The table lists density of states near the Fermi level, distance to the site's neighbours and change in volume per atom for 15 point defects in crystals that contain ruthenium, calculated with r2SCAN in the unnamed code.

\begin{tabular}{lrrrrr}
\hline
crystal & crystal structure & defect & DOS within 0.4 eV of the Fermi level (states/eV per atom) & mean distance to neighbours (Å) & change in volume (\%) \\
\hline
ThRu2B2 & Fddd & 12.5\% Fe & 0.35 & 2.0140 & -1.850 \\
NbRu3 & Cu3Au type & 8.33\% Co & 1.06 & 2.6979 & -1.452 \\
PtRu2 & Immm & Ni-doped, cell of 27 atoms & 0.91 & 2.7104 & -0.646 \\
BaRuO3 & P6\_3mc & 16.7\% F & 0.49 & 2.1818 & -0.351 \\
Ru & hcp & 4.17\% V & 0.80 & 2.6622 & -0.104 \\
Al3Rh2Ru & P4/mmm & Zn-doped, cell of 24 atoms & 0.32 & 2.5887 & 0.005 \\
Al12CuRu & Amm2 & Ga-doped, cell of 56 atoms & 0.39 & 2.8342 & 0.049 \\
Al2CoRu & Heusler & Zn-doped, cell of 32 atoms & 0.31 & 2.5901 & 0.369 \\
YRu2Si2 & I4/mmm & Ce-doped, cell of 25 atoms & 0.65 & 3.2282 & 0.413 \\
RuMo & WC type & Nb-doped, cell of 36 atoms & 0.91 & 2.7700 & 0.427 \\
AlRu & CsCl type & As-doped, cell of 32 atoms & 0.56 & 2.7278 & 0.976 \\
Ru2O3 & C2/c & 4.17\% F & 0.37 & 2.1802 & 0.983 \\
Al6Cu3IrRu4 & Amm2 & 8.33\% Sn & 0.46 & 2.5820 & 2.257 \\
Ti4AlRu5 & P4/mmm & 25\% Hf & 0.26 & 2.9006 & 3.536 \\
RuO2 & rutile & 25\% Zr & 0.61 & 2.0835 & 6.212 \\
\hline
\end{tabular}

NbRu3 with 8.33% Co has the highest density of states near the Fermi level in the table (1.06 states/eV per atom), Ti4AlRu5 with 25% Hf the lowest (0.26 states/eV per atom). In this table, change in volume per atom does not follow density of states near the Fermi level in any clear way. Crystals that contain aluminium (6 of them) average 0.38 states/eV per atom in density of states near the Fermi level. The remaining crystals average 0.68 states/eV per atom.